Calculated longitudinal speed of sound and shear modulus of crystals of space group P-43m that contain selenium

For 8 crystals of space group P-43m that contain selenium, the table gives longitudinal speed of sound and shear modulus as calculated with PBEsol in Quantum ESPRESSO. The column of mean atomic mass follows from the formula alone.

| crystal | longitudinal speed of sound (km/s) | mean atomic mass (u) | shear modulus (GPa) |
|---|---|---|---|
| Hg4Te3Se | 2.79 | 158.0 | 12.9 |
| CdHg3Se4 | 3.08 | 128.8 | 14.3 |
| Hg4SeS3 | 3.16 | 122.2 | 14.9 |
| Na3CaBiSe4 | 3.37 | 70.4 | 6.7 |
| Cd3HgSe4 | 3.38 | 106.7 | 14.6 |
| Cd4SeS3 | 4.01 | 78.1 | 16.8 |
| Zn3BeSe4 | 4.67 | 65.1 | 33.1 |
| Zn4SeS3 | 5.15 | 54.6 | 32.9 |

- Of the crystals in the table, Zn3BeSe4 has the highest shear modulus, 33.1 GPa, and Na3CaBiSe4 the lowest shear modulus, 6.7 GPa.
- As a rule, a higher longitudinal speed of sound goes with a higher shear modulus in this table.
- Against the trend, the shear modulus of Na3CaBiSe4 (6.7 GPa) is lower than that of CdHg3Se4 (14.3 GPa), even though the longitudinal speed of sound of Na3CaBiSe4 is higher, 3.37 km/s against 3.08 km/s.
- Taking the 4 crystals that contain mercury as one group, their mean shear modulus is 14.2 GPa, against 22.4 GPa for the rest.